The table below lists the calculated maximum zone-centre phonon frequency without LO shift, refractive index, minimum direct gap and static permittivity of 17 crystals of two elements, obtained with PBEsol in VASP 6.6.1.

| crystal | max. phonon at Γ, no LO shift (cm⁻¹) | long-wavelength refractive index | minimum direct gap (eV) | static relative permittivity |
|---|---|---|---|---|
| GaN (zinc blende) | 533.3 | 2.438 | 1.7 | 11 |
| Li3Sb (P6_3/mmc) | 424.3 | 2.886 | 1.8 | 12 |
| Al2S3 (R3) | 547.0 | 2.309 | 2.0 | 9 |
| Rb2Se (antifluorite) | 99.9 | 1.846 | 2.2 | 6 |
| BaS (P6_3/mmc) | 183.7 | 1.992 | 2.5 | 9 |
| YbSe (rock salt) | 137.4 | 2.480 | 2.5 | 12 |
| SrS (rock salt) | 185.1 | 2.207 | 2.8 | 11 |
| Ga2O3 (R-3c) | 669.8 | 2.091 | 2.9 | 15 |
| Al2O3 (P3_121) | 960.0 | 1.670 | 3.6 | 8 |
| RbI (rock salt) | 73.7 | 1.693 | 3.8 | 5 |
| SiC (wurtzite) | 825.8 | 2.675 | 3.8 | 11 |
| PbCl2 (Pnma) | 219.7 | 2.283 | 3.9 | 29 |
| KBr (CsCl type) | 90.0 | 1.724 | 4.2 | 9 |
| CsBr (rock salt) | 72.5 | 1.628 | 4.3 | 6 |
| SiO2 (I-42d) | 1110.3 | 1.490 | 5.8 | 4 |
| LuF3 (ReO3 type) | 434.0 | 1.425 | 6.1 | 6 |
| AlF3 (ReO3 type) | 659.8 | 1.384 | 8.4 | 5 |

- Reading down the column, AlF3 has the largest minimum direct gap, 8.4 eV, and GaN the smallest, 1.7 eV.
- Next, set minimum direct gap against refractive index. On the whole, the crystals with a larger minimum direct gap are those with a lower refractive index.
- SiC runs against this trend. Its minimum direct gap is larger than that of Rb2Se (3.8 eV against 2.2 eV), yet its refractive index is higher (2.675 against 1.846).